Table of density, volume per atom and band gap for crystals that contain oxygen

For 10 crystals that contain oxygen, density, volume per atom and band gap as calculated with PBE+D3 using CP2K 2026.2.

```
crystal,structure,density (g/cm³),volume per atom (Å³),band gap (eV)
SnO2,P4_2/mnm,6.59,12.661,0.4
Ba2Al2HgO6,R-3m,5.50,17.168,1.0
In2GeSnO6,R3,6.45,13.304,1.3
AlGa2InO6,Cm,5.49,11.403,1.7
GeO2,I4_1/amd,5.32,10.886,1.9
AlInO3,R3c,6.04,10.441,2.3
GeO2,Fddd,3.44,16.838,3.0
CaMg3O4,Pm-3m,3.35,10.966,3.2
Sr2Li2Mg2O5,P-3m1,4.01,11.949,3.3
GaPO4,P3_121,3.53,12.905,4.3
```

Mostly, a crystal with a larger band gap has a lower density. For AlInO3 the band gap is larger than for AlGa2InO6 (2.3 eV, 1.7 eV), but the density is higher (6.04 g/cm³, 5.49 g/cm³). A further exception: although the band gap of Sr2Li2Mg2O5 (3.3 eV) is larger than that of GeO2 (Fddd) (3.0 eV), the density of Sr2Li2Mg2O5 (4.01 g/cm³) is higher than that of GeO2 (Fddd) (3.44 g/cm³). Mean density: 5.99 g/cm³ for the 3 crystals that contain indium, 4.53 g/cm³ for the rest.

As is usual for PBE+D3, the band gaps here are likely smaller than measured.